Effective electron mass and band gap across crystals of four elements

Calculations with AK13 in VASP gave the effective electron mass and band gap listed here. The table holds 7 crystals of four elements. The structures used here come from an earlier relaxation with PBEsol. Unlike the other columns, the mean atomic mass is not computed. The formula gives it.

| crystal | structure | mean atomic mass (u) | electron mass (mₑ) | band gap (eV) |
|---|---|---|---|---|
| Li3Al2GaO6 | C2/m | 20.0 | 0.69 | 6.556 |
| Li3AlGa2O6 | C2/m | 23.6 | 0.59 | 5.784 |
| ScAl2InN4 | P3m1 | 33.7 | 0.43 | 2.373 |
| YAl2InN4 | P3m1 | 39.2 | 0.36 | 2.262 |
| Ba2TiPbO6 | Fm-3m | 62.6 | 0.36 | 1.844 |
| GaCd2AgTe4 | I-42m | 114.1 | 0.17 | 1.441 |
| In2Au2Te3S | C2 | 129.8 | 0.15 | 0.637 |

Li3Al2GaO6 has the largest effective electron mass, at 0.69 mₑ. In2Au2Te3S has the smallest, at 0.15 mₑ. Crystals with a higher mean atomic mass mostly have a smaller effective electron mass. The mean effective electron mass is 0.52 mₑ for the 4 crystals that contain aluminium, and 0.23 mₑ for the others. Keep in mind that some of these crystals exist only on paper. The calculations do not show which ones can be made.